### Table of formation energy, mean nearest-neighbour distance and maximum zone-centre phonon frequency without LO shift, crystals of space group P3m1

Scope: 11 crystals of space group P3m1. Quantities: formation energy, mean nearest-neighbour distance and maximum zone-centre phonon frequency without LO shift. All were calculated with PET-OMat-S in UPET.

| crystal | formation energy (eV/atom) | mean nearest-neighbour distance (Å) | max. phonon at Γ, no LO shift (cm⁻¹) |
|---|---|---|---|
| SiSn2Pb5 | 0.2952 | 2.8770 | 252.30 |
| Hg6TeS5 | -0.1104 | 2.6095 | 267.16 |
| In6SbAs4P | -0.1949 | 2.6710 | 289.61 |
| TiNb3Co8 | -0.1919 | 2.4858 | 357.86 |
| Si3Ge | 0.0237 | 2.3848 | 482.64 |
| Ge5Sn2C | 0.4588 | 2.4176 | 509.32 |
| Ga2BSbAs2 | -0.0519 | 2.3194 | 584.13 |
| NbCrW3N5 | -0.4541 | 2.1522 | 632.65 |
| Ta2NbN3 | -0.7505 | 1.9969 | 665.54 |
| Al2B2AsN3 | -0.6488 | 1.7271 | 1053.28 |
| ScAl4BN6 | -1.2244 | 1.8356 | 1107.43 |

Crystals with a higher formation energy mostly have a lower maximum zone-centre phonon frequency without LO shift. An exception: Ge5Sn2C has a higher formation energy than Hg6TeS5 (0.4588 eV/atom, -0.1104 eV/atom), but a higher maximum zone-centre phonon frequency without LO shift (509.32 cm⁻¹, 267.16 cm⁻¹). For crystals that contain nitrogen (4 of them), the average formation energy is -0.7694 eV/atom. For the others it is 0.0327 eV/atom.